### Computed shear modulus, volume per atom and density of states near the Fermi level for crystals that contain silicon

Below are shear modulus, volume per atom and density of states near the Fermi level for 10 crystals that contain silicon. All numbers come from our own PBEsol calculations in VASP 6.6.1.

| crystal | shear modulus (GPa) | volume per atom (Å³) | DOS within 0.2 eV of the Fermi level (states/eV per atom) |
|---|---|---|---|
| ScTiSi (P4/nmm) | 52 | 17.6 | 0.87 |
| TiSi2 (Cmcm) | 117 | 13.9 | 0.26 |
| YFeNiSi2 (I-4m2) | 97 | 14.4 | 0.61 |
| PdMoSi2 (P4/mmm) | 36 | 13.7 | 0.55 |
| Si3C (Cmcm) | 56 | 14.7 | 0.20 |
| PtSi (rock salt) | 28 | 15.6 | 0.42 |
| WSi (Cmmm) | 85 | 14.2 | 0.58 |
| LuPd2Si2 (I4/mmm) | 52 | 16.3 | 0.50 |
| CaRh2Si2 (I4/mmm) | 82 | 16.3 | 0.32 |
| LaIr2Si2 (I4/mmm) | 108 | 17.2 | 0.39 |

In this table the density of states near the Fermi level and the shear modulus show no clear relation. The shear modulus is highest for TiSi2 (117 GPa) and lowest for PtSi (28 GPa).